## Films with (11-20) faces that contain carbon, ionisation energy, minimum direct gap and electron affinity

Values for ionisation energy, minimum direct gap and electron affinity of 11 films with (11-20) faces that contain carbon come from PBEsol calculations run in Quantum ESPRESSO.

```
crystal           crystal structure                   film  ionisation energy (eV)  minimum direct gap (eV)  electron affinity (eV)
HfSiC2(11-20)                P6_3mc                  5.0 Å                   3.929                     0.23                    3.69
Si4C(11-20)                     R3m                  3.5 Å                   5.031                     0.60                    4.50
Y4SeC2S(11-20)                    –  7 Å, S at the surface                   3.220                     0.88                    2.47
NbSi3C4(11-20)                  R3m                  6.3 Å                   4.579                     0.25                    4.34
Cs4CuRhC4(11-20)              P-3m1                  8.4 Å                   2.031                     0.70                    1.40
SiC(11-20)                 wurtzite        9.2 Å, H-capped                   5.082                     2.69                    2.39
SnGeSiC(11-20)                 P3m1                  7.4 Å                   4.606                     0.27                    4.34
Sc3C2F(11-20)                 P-3m1                  9.9 Å                   3.301                     0.48                    2.87
SnC(11-20)                 wurtzite        5.3 Å, H-capped                   5.005                     3.17                    2.07
ZrSiC2(11-20)                   R3m                  9.9 Å                   3.662                     0.88                    2.88
In2CS(11-20)                    R3m                  5.7 Å                   4.785                     0.45                    4.36
```

The largest minimum direct gap belongs to SnC(11-20) (3.17 eV) and the smallest to HfSiC2(11-20) (0.23 eV). Crystals with a larger electron affinity mostly have a smaller minimum direct gap.

One exception is Si4C(11-20). Its electron affinity is larger than that of HfSiC2(11-20) (4.50 eV vs 3.69 eV), but its minimum direct gap is larger (0.60 eV vs 0.23 eV). Another exception is SiC(11-20) against Cs4CuRhC4(11-20). The electron affinity of SiC(11-20) is larger, 2.39 eV against 1.40 eV, but its minimum direct gap of 2.69 eV is larger than the 0.70 eV of Cs4CuRhC4(11-20).